This table gives the effective electron mass, minimum direct gap, density and volume per atom of 9 crystals of space group I4/m. The values come from PBEsol calculations run in SIESTA.

```
crystal    electron mass (mₑ)  minimum direct gap (eV)  density (g/cm³)  volume per atom (Å³)
ZnAl2GeO6                 0.3                     0.67            4.595                10.408
TaPb2BiO6                 0.4                     1.93            9.972                14.992
Sc2ZnGeO6                 1.6                     2.01            5.159                10.426
Ba2WPbO6                  0.6                     2.01            7.902                16.005
Ca2TaBiO6                 0.6                     2.50            6.693                14.044
Sr2TaBiO6                 0.5                     2.65            7.447                14.744
Mg4ZnO5                   0.3                     3.77            4.227                 9.530
Sr2ZrHfO6                 0.6                     3.87            6.610                13.589
Sr2HfSnO6                 0.4                     4.09            7.005                13.476
```

The highest density in the table belongs to TaPb2BiO6, at 9.972 g/cm³. The lowest belongs to Mg4ZnO5, at 4.227 g/cm³. As a rule, a higher density comes with a larger volume per atom. The trend is clear but not strict. Against the trend, the volume per atom of TaPb2BiO6 is smaller than that of Ba2WPbO6, at 14.992 Å³ against 16.005 Å³. This holds although the density of TaPb2BiO6 is higher, at 9.972 g/cm³ against 7.902 g/cm³. The density follows from two quantities. These are the mean atomic mass in u and the volume per atom in Å³. Their quotient times 1.6605 gives the density in g/cm³. Split the table by whether the crystals contain zinc. The 3 that do have a mean density of 4.660 g/cm³. The others average 7.605 g/cm³. The calculations cover crystals that may never have been made. Some of them exist only on paper.